# Crystals of space group C2 that contain sulfur: density and Debye temperature

Here we look at 7 crystals of space group C2 that contain sulfur. For each of them the table gives the density and Debye temperature, calculated with MACE-MPA-0 in MACE 0.3.16.

```json
[
  {"crystal": "ZnAu2SiSe2S2", "density (g/cm³)": 6.40, "elastic Debye temperature (K)": 167},
  {"crystal": "ZnAg2SiSe2S2", "density (g/cm³)": 4.75, "elastic Debye temperature (K)": 217},
  {"crystal": "Al2Ag2Se3S", "density (g/cm³)": 4.57, "elastic Debye temperature (K)": 219},
  {"crystal": "ZnCu2SiSe2S2", "density (g/cm³)": 4.57, "elastic Debye temperature (K)": 296},
  {"crystal": "Al2Cu2SeS3", "density (g/cm³)": 3.77, "elastic Debye temperature (K)": 346},
  {"crystal": "Li2Ga2TeS3", "density (g/cm³)": 3.43, "elastic Debye temperature (K)": 274},
  {"crystal": "Lu2Y2S5O", "density (g/cm³)": 5.19, "elastic Debye temperature (K)": 268}
]
```

The density of ZnAu2SiSe2S2, 6.40 g/cm³, is the highest in the table, while that of Li2Ga2TeS3, 3.43 g/cm³, is the lowest. Crystals with a higher Debye temperature tend to have a lower density. The tendency is not without exceptions. Compare ZnCu2SiSe2S2 with Li2Ga2TeS3: the Debye temperature of ZnCu2SiSe2S2, 296 K, is higher than the 274 K of Li2Ga2TeS3, and yet the density of ZnCu2SiSe2S2, 4.57 g/cm³, is higher than that of Li2Ga2TeS3, 3.43 g/cm³. The mean density is 5.24 g/cm³ for the 3 crystals that contain zinc, and 4.24 g/cm³ for those that do not. The series ZnCu2SiSe2S2 4.57 g/cm³, ZnAg2SiSe2S2 4.75 g/cm³, ZnAu2SiSe2S2 6.40 g/cm³ differs in a single element, taken further down the same group each time. Along it the density grows at every step.